# Point defects in crystals that contain phosphorus, calculated distance to the site's neighbours and change in volume per atom

The 10 point defects in crystals that contain phosphorus in the table come with their distance to the site's neighbours and change in volume per atom. These are GFN1-xTB results from tblite.

\begin{tabular}{lrrrr}
\hline
crystal & crystal structure & defect & mean distance to neighbours (Å) & change in volume (\%) \\
\hline
Al4AsP3 & Amm2 & C-doped, −1.2\% biaxial strain in the (001) plane, cell of 32 atoms & 2.085 & -1.780 \\
Al2Ga3InP6 & P3m1 & 11.1\% Si & 2.282 & 0.065 \\
Ga4As3P & Cm & 12.5\% Si & 2.373 & 0.667 \\
BP & zinc blende & In-doped, cell of 54 atoms & 2.383 & 3.968 \\
AlGaAsP & Pmm2 & 25\% Zn & 2.502 & 1.536 \\
Ga2AsP & Cm & 25\% S & 2.510 & 2.727 \\
AlIn5P6 & P-4m2 & Zn-doped, cell of 48 atoms & 2.544 & 0.853 \\
GaAlP2 & Pmc2\_1 & In-doped, cell of 32 atoms & 2.619 & 1.080 \\
Al2AsP & Cm & Te-doped, cell of 48 atoms & 2.633 & 2.414 \\
Al4As3P & Pmm2 & 25\% Pb & 2.838 & 11.556 \\
\hline
\end{tabular}

In this table, change in volume per atom and distance to the site's neighbours tend to rise together. Compare In-doped BP (change in volume per atom 3.968 %, distance to the site's neighbours 2.383 Å) with In-doped GaAlP2 (change in volume per atom 1.080 %, distance to the site's neighbours 2.619 Å). Here the crystal with the larger change in volume per atom has the smaller distance to the site's neighbours. AlGaAsP with 25% Zn and Zn-doped AlIn5P6 are another exception. AlGaAsP with 25% Zn has the larger change in volume per atom, with 1.536 % against 0.853 %. Yet its distance to the site's neighbours is smaller, with 2.502 Å against 2.544 Å.